We calculated the density, minimum direct gap and mean nearest-neighbour distance of 6 crystals that contain lead with LDA as implemented in Quantum ESPRESSO 7.5, and the values are collected in the table. Unlike the other columns, the mean atomic mass was derived from the chemical formula rather than from the calculations.

<table>
<tr><th>crystal</th><th>structure</th><th>density (g/cm³)</th><th>mean atomic mass (u)</th><th>minimum direct gap (eV)</th><th>mean nearest-neighbour distance (Å)</th></tr>
<tr><td>PbCl2</td><td>Pnma</td><td>6.4</td><td>92.70</td><td>3.710</td><td>2.843</td></tr>
<tr><td>PbBr2</td><td>Pnma</td><td>7.2</td><td>122.34</td><td>3.056</td><td>2.965</td></tr>
<tr><td>PbI2</td><td>Pnma</td><td>7.3</td><td>153.67</td><td>2.318</td><td>3.139</td></tr>
<tr><td>Ba4Sn5PbO15</td><td>P4/mmm</td><td>7.8</td><td>63.60</td><td>1.678</td><td>2.205</td></tr>
<tr><td>ZrPb3O5</td><td>I4/mcm</td><td>9.5</td><td>88.09</td><td>1.592</td><td>2.182</td></tr>
<tr><td>Ba2HfPbO6</td><td>P4/mmm</td><td>8.7</td><td>75.63</td><td>0.982</td><td>2.233</td></tr>
</table>

The minimum direct gap ranged from 0.982 eV for Ba2HfPbO6 to 3.710 eV for PbCl2. Crystals with a higher density generally had a smaller minimum direct gap, although the trend was not strict. The trend was broken by ZrPb3O5 and Ba2HfPbO6: although the density was higher for ZrPb3O5 (9.5 g/cm³) than for Ba2HfPbO6 (8.7 g/cm³), the minimum direct gap of ZrPb3O5 was larger, at 1.592 eV against 0.982 eV. The minimum direct gap fell steadily down the group, as shown by the series PbCl2 3.710 eV, PbBr2 3.056 eV, PbI2 2.318 eV.